### Crystals of three elements: band gap and effective electron mass

Let us work through a set of 9 crystals of three elements. Their band gap and effective electron mass were calculated with PySCF at the LDA level and are listed below. Before these calculations, the crystal structures had been relaxed with r2SCAN. Note the difference in kind here: the mean atomic mass comes from the formula alone, not from the calculations.

```
crystal                     band gap (eV)  mean atomic mass (u)  electron mass (mₑ)
NbTlPt (half-Heusler)               0.724                 164.1               0.160
RbPbBr3 (cubic perovskite)          1.386                 106.5               0.185
KPbBr3 (cubic perovskite)           1.379                  97.2               0.184
CdPbS2 (P3m1)                       0.962                  95.9               0.374
SrCa2Te3 (P-3m1)                    1.519                  91.8               0.305
ZrPdGe (half-Heusler)               0.698                  90.1               0.692
TiPdGe (half-Heusler)               0.712                  75.6               1.169
SrCa2Se3 (P-3m1)                    2.059                  67.4               0.352
ZrSO (half-Heusler)                 1.038                  46.4               0.432
```

Now compare effective electron mass with mean atomic mass. On the whole, the crystals with a larger effective electron mass are the ones whose mean atomic mass is lower. Compare ZrPdGe and SrCa2Se3. ZrPdGe has the larger effective electron mass, 0.692 mₑ against 0.352 mₑ. But its mean atomic mass, 90.1 u, is higher than the 67.4 u of SrCa2Se3. The effective electron mass ranges from 0.160 mₑ for NbTlPt up to 1.169 mₑ for TiPdGe. Keep in mind that LDA tends to give band gaps that are smaller than measured values.